The table below lists the mean nearest-neighbour distance, effective hole mass, shear modulus and effective electron mass of 6 crystals of space group Fm-3m, all of which were calculated with WC in SIESTA 5.4.2.

| crystal | mean nearest-neighbour distance (Å) | hole mass (mₑ) | shear modulus (GPa) | electron mass (mₑ) |
|---|---|---|---|---|
| Ca6Sb2AsN | 2.661 | 0.2 | 34.51 | 0.21 |
| Ba2TiPbO6 | 2.173 | 1.2 | 89.42 | 0.36 |
| Ba2ZrSnO6 | 2.256 | 1.2 | 95.96 | 0.44 |
| Sr2TiPbO6 | 2.142 | 1.2 | 70.52 | 0.37 |
| Ca6SbAsN2 | 2.578 | 0.2 | 56.22 | 0.19 |
| KLaTi2O6 | 2.104 | 1.2 | 117.50 | 0.54 |

Of all the entries, KLaTi2O6 shows the highest shear modulus, namely 117.50 GPa, and Ca6Sb2AsN the lowest, namely 34.51 GPa. Looking across the table, the shear modulus and the effective electron mass mostly move together, so that a higher shear modulus usually comes with a larger effective electron mass. Against this trend, Ba2TiPbO6 combines a higher shear modulus than Sr2TiPbO6 (89.42 GPa versus 70.52 GPa) with an effective electron mass that is smaller (0.36 mₑ versus 0.37 mₑ). Taking the mean shear modulus separately, we obtain 92.48 GPa for the 3 crystals that contain titanium and 62.23 GPa for all others.